# Electron affinity and band gap for a set of films with (010) faces

The following table summarises the electron affinity and band gap obtained so far for 13 films with (010) faces. Every value comes from a calculation with MS2, run in VASP. We took the crystal structures as relaxed earlier with PBEsol.

| crystal | crystal structure | film | electron affinity (eV) | band gap (eV) |
|---|---|---|---|---|
| NaHO(010) | P2_1/m | 10.1 Å | 1.29 | 2.933 |
| GePbSeS(010) | Pmn2_1 | 11.5 Å | 2.78 | 0.773 |
| MgZnO2(010) | – | 11 Å, Mg at the surface | 3.36 | 1.801 |
| ScInCu2O4(010) | C2/m | 8.1 Å | 3.45 | 0.761 |
| Si3Ge2Sn(010) | Imm2 | 8.1 Å, H-capped | 3.46 | 1.231 |
| MgZn2SnO4(010) | – | 11 Å, Sn at the surface | 3.50 | 2.073 |
| Li2MnO2F(010) | Cc | 8.7 Å | 3.59 | 0.380 |
| Sb4Te5Se(010) | C2/m | 4.2 Å | 3.66 | 1.361 |
| Al6SbAs3P2(010) | Cm | 18.1 Å | 4.40 | 0.961 |
| Al2GaIn3As3P3(010) | Cm | 6.1 Å | 4.75 | 0.628 |
| SiGeO4(010) | Cmmm | 9.2 Å | 5.41 | 2.332 |
| HfSiO4(010) | Cmmm | 16.3 Å | 5.59 | 1.635 |
| SnSiO4(010) | Cmmm | 12.9 Å | 5.66 | 1.780 |

Among these crystals, NaHO(010) has the largest band gap, at 2.933 eV, while Li2MnO2F(010) has the smallest, at 0.380 eV. The band gap and the electron affinity do not appear to be connected in any clear way for these crystals.

For the rest of the table the mean band gap is 0.991 eV, whereas for the 8 crystals that contain oxygen it is 1.712 eV. The electron affinity of MgZnO2(010) and of SnSiO4(010) differs clearly (3.36 eV and 5.66 eV) even though their band gap is nearly identical (1.801 eV and 1.780 eV).